# Densities of crystals of two elements

For 9 crystals of two elements, the densities were calculated with LDA using VASP, and the results are collected in the table below. Note the mean atomic mass column: it comes straight from the formula rather than from the calculations.

```
crystal   structure  density (g/cm³)  mean atomic mass (u)
LiMg           R-3m              1.3                    16
SiO2         P6_322              2.1                    20
CrB            Cmcm              6.6                    31
SrMg3         P-6m2              2.4                    40
SnO2            R3m              6.9                    50
LiGa3    Cu3Au type              5.9                    54
LuH2         P6/mmm             10.8                    59
ScZr        WC type              5.1                    68
AlOs      CsCl type             13.7                   109
```

If the crystals are compared in pairs, the one with the higher mean atomic mass usually also has the higher density. Compare ScZr with SnO2: ScZr has the higher mean atomic mass (68 u against 50 u) but the lower density (5.1 g/cm³ against 6.9 g/cm³). ScZr is less dense than SnO2 even though its atoms are heavier. The reason is its larger volume per atom, 22.0 Å³ against 12.1 Å³, since density is simply mean atomic mass divided by volume per atom. At the top of the range for density is AlOs, with 13.7 g/cm³. At the bottom is LiMg, with 1.3 g/cm³.